## Calculated band gaps for crystals of space group P3m1 that contain sulfur

For 11 crystals of space group P3m1 that contain sulfur I computed the band gaps using revTPSS as implemented in VASP 6.6.1. The values are collected below. The crystal structures were relaxed beforehand with PBE, not with the method used here. The mean atomic mass is determined by the formula and is not a computed result.

```
crystal,band gap (eV),mean atomic mass (u)
Mg2SeS,3.026,40
Be3Cd3Se2S4,1.069,54
MgZn2Cd3Se2S4,1.446,65
Hg2SeS,0.000,128
Ba2SO,2.501,81
Co2Pd2Te2SeS,0.000,87
Cd3Hg3Se2S4,0.000,102
Pd2Pt2Te2SeS,0.000,121
Ni2Pd2Te2SeS,0.000,87
Zn2SeS,1.587,60
Mg3Cd3Se2S4,1.408,58
```

Crystals with a higher mean atomic mass mostly have a smaller band gap, though not without exceptions. Compare Ba2SO with Be3Cd3Se2S4: the first has the higher mean atomic mass (81 u against 54 u) and still the larger band gap (2.501 eV against 1.069 eV). I get a mean band gap of 0.000 eV for the 3 crystals that contain tellurium and 1.380 eV for the remaining ones.